## Distance to the site's neighbours and change in volume per atom of vanadium-doped crystals

For 13 vanadium-doped crystals, the distance to the site's neighbours and change in volume per atom were computed at the PBEsol level in VASP 6.6.1 and are listed here.

```json
[
  {"crystal": "HfTiN2", "crystal structure": "P4/mmm", "defect": "V-doped, cell of 32 atoms", "mean distance to neighbours (Å)": 2.144, "change in volume (%)": -1.72},
  {"crystal": "Mg2ZnCdTe4", "crystal structure": "P3m1", "defect": "V-doped, cell of 32 atoms", "mean distance to neighbours (Å)": 2.702, "change in volume (%)": 0.32},
  {"crystal": "Ba2ZrHfO6", "crystal structure": "P4/mmm", "defect": "V-doped, cell of 40 atoms", "mean distance to neighbours (Å)": 1.984, "change in volume (%)": -1.71},
  {"crystal": "TiTaC2", "crystal structure": "R-3m", "defect": "V-doped, cell of 28 atoms", "mean distance to neighbours (Å)": 2.147, "change in volume (%)": -0.74},
  {"crystal": "NbSi2C3", "crystal structure": "I-4m2", "defect": "V-doped, cell of 30 atoms", "mean distance to neighbours (Å)": 1.982, "change in volume (%)": -1.44},
  {"crystal": "Ba2SrSn3O9", "crystal structure": "P4/mmm", "defect": "V-doped, cell of 30 atoms", "mean distance to neighbours (Å)": 1.951, "change in volume (%)": -2.13},
  {"crystal": "WMoO6", "crystal structure": "P4/n", "defect": "V-doped, cell of 32 atoms", "mean distance to neighbours (Å)": 1.825, "change in volume (%)": 1.64},
  {"crystal": "BaTiO3", "crystal structure": "R3m", "defect": "V-doped, −3% biaxial strain in the (0001) plane, cell of 35 atoms", "mean distance to neighbours (Å)": 1.925, "change in volume (%)": -0.82},
  {"crystal": "Li5TiP3", "crystal structure": "C2/c", "defect": "V-doped, cell of 36 atoms", "mean distance to neighbours (Å)": 2.307, "change in volume (%)": -1.15},
  {"crystal": "HfTi2N3", "crystal structure": "I4/mmm", "defect": "V-doped, cell of 30 atoms", "mean distance to neighbours (Å)": 2.119, "change in volume (%)": -2.19},
  {"crystal": "CdTe", "crystal structure": "zinc blende", "defect": "V-doped, cell of 32 atoms", "mean distance to neighbours (Å)": 2.666, "change in volume (%)": -0.51},
  {"crystal": "SiGeO4", "crystal structure": "Cmmm", "defect": "V-doped, cell of 24 atoms", "mean distance to neighbours (Å)": 1.901, "change in volume (%)": 2.79},
  {"crystal": "TaC", "crystal structure": "rock salt", "defect": "V-doped, cell of 32 atoms", "mean distance to neighbours (Å)": 2.183, "change in volume (%)": -1.00}
]
```

The largest distance to the site's neighbours in the table was found for V-doped Mg2ZnCdTe4, at 2.702 Å. The smallest distance to the site's neighbours was that of V-doped WMoO6, at 1.825 Å. In this table, the distance to the site's neighbours and the change in volume per atom showed no clear relation to each other. Taking only the 5 crystals that contain oxygen gave a mean distance to the site's neighbours of 1.917 Å. The other crystals averaged 2.281 Å. V-doped BaTiO3 and V-doped SiGeO4 were close in distance to the site's neighbours, at 1.925 Å and 1.901 Å, yet far apart in change in volume per atom, at −0.82 % and 2.79 %.